The table below lists the distance to the site's neighbours and density of states near the Fermi level of 14 point defects in crystals that contain titanium, all calculated with r2SCAN in the unnamed code.

| crystal | crystal structure | defect | mean distance to neighbours (Å) | DOS within 0.4 eV of the Fermi level (states/eV per atom) |
|---|---|---|---|---|
| Ti4HgPbC2 | P-6m2 | Bi-doped, cell of 32 atoms | 3.099 | 0.48 |
| TiAl4Mo | Amm2 | Zn-doped, cell of 36 atoms | 2.800 | 0.55 |
| TiTaSi4 | Amm2 | Sb-doped, cell of 30 atoms | 2.778 | 0.42 |
| TiAl6Mo | C2/m | V-doped, cell of 48 atoms | 2.764 | 0.25 |
| ZrHf4Ti2IrSi8 | Pm | 25% Na | 2.754 | 0.36 |
| TiNbS4 | Cmmm | Cl-doped, cell of 24 atoms | 2.747 | 0.44 |
| Ti5Ni4P4 | I4/m | Co-doped, cell of 26 atoms | 2.548 | 0.67 |
| ZrTi2N3 | I4/mmm | Pb-doped, cell of 30 atoms | 2.413 | 0.36 |
| Hf4TiC2N3 | R3m | Zr-doped, cell of 30 atoms | 2.327 | 0.25 |
| TiNb2N3 | Cmcm | 25% Hf | 2.219 | 0.40 |
| HfTi5N6 | C2/m | Nb-doped, cell of 36 atoms | 2.204 | 0.39 |
| TiAl2W3C2 | P3m1 | Ta-doped, cell of 32 atoms | 2.150 | 0.43 |
| Ti6TaVC4 | Cm | W-doped, cell of 24 atoms | 2.095 | 0.64 |
| Ti2GaN | P6_3/mmc | 25% C | 2.091 | 0.41 |

Knowing the distance to the site's neighbours of a crystal in this set tells you little about its density of states near the Fermi level. A similar distance to the site's neighbours does not guarantee a similar density of states near the Fermi level. For V-doped TiAl6Mo the values are 2.764 Å and 0.25 states/eV per atom, for Cl-doped TiNbS4 they are 2.747 Å and 0.44 states/eV per atom.